SevenNet-0 calculations in SevenNet 0.13.0 gave the lattice parameter a and density listed here for 10 crystals of space group I-42m that contain selenium. The mean atomic mass follows directly from the formula.

| crystal | a (Å) | mean atomic mass (u) | density (g/cm³) |
|---|---|---|---|
| MnGa2Se4 | 5.548 | 72.90 | 4.74 |
| Ga2NiSe4 | 5.457 | 73.43 | 5.09 |
| ZrZnCu2Se4 | 5.778 | 74.95 | 5.21 |
| BaZrAl2Se6 | 6.792 | 75.63 | 5.26 |
| MnCu2SnSe4 | 5.807 | 77.08 | 5.28 |
| Cu2ZnSnSe4 | 5.754 | 78.38 | 5.44 |
| CdCu2SnSe4 | 5.908 | 84.26 | 5.52 |
| ZnCu2PbSe4 | 5.828 | 89.44 | 5.99 |
| Cu2HgSnSe4 | 5.934 | 95.28 | 6.20 |
| GaInTl2Se4 | 8.260 | 113.65 | 6.54 |

The highest density belongs to GaInTl2Se4 (6.54 g/cm³), the lowest to MnGa2Se4 (4.74 g/cm³). Density and mean atomic mass put the crystals in the same order, with no exception.